For 12 crystals of two elements, the mean nearest-neighbour distance and maximum zone-centre phonon frequency without LO shift were calculated with revPBE using VASP. The values are given below.

| crystal | structure | mean nearest-neighbour distance (Å) | max. phonon at Γ, no LO shift (cm⁻¹) |
|---|---|---|---|
| Cu2O | Pn-3m | 1.883 | 585.4 |
| AlB2 | P6/mmm | 1.963 | 971.4 |
| MgB2 | P6/mmm | 2.028 | 680.6 |
| ZrB2 | P6/mmm | 2.078 | 761.5 |
| Si5Ge | Imm2 | 2.384 | 488.3 |
| SiGe | P-3m1 | 2.426 | 460.3 |
| Pt2Si | I4/mmm | 2.499 | 316.2 |
| AlRh | WC type | 2.565 | 348.3 |
| RuGe | CsCl type | 2.642 | 150.7 |
| VIr | P4/mmm | 2.686 | 232.3 |
| NbGe2 | I4/mmm | 2.795 | 209.8 |
| AlAg | WC type | 2.825 | 238.6 |

In terms of mean nearest-neighbour distance, AlAg comes out on top with 2.825 Å, and Cu2O at the bottom with 1.883 Å. Mean nearest-neighbour distance and maximum zone-centre phonon frequency without LO shift run roughly against each other: the crystals with a larger mean nearest-neighbour distance mostly have a lower maximum zone-centre phonon frequency without LO shift.

Exceptions exist, such as AlAg compared with RuGe. The mean nearest-neighbour distance of AlAg (2.825 Å) is larger than that of RuGe (2.642 Å), but its maximum zone-centre phonon frequency without LO shift (238.6 cm⁻¹) is higher than 150.7 cm⁻¹. This is also observed for ZrB2 and Cu2O. Here, ZrB2 is found to have the larger mean nearest-neighbour distance of the two (2.078 Å, against 1.883 Å for Cu2O), but a maximum zone-centre phonon frequency without LO shift of 761.5 cm⁻¹, which is higher than the 585.4 cm⁻¹ of Cu2O.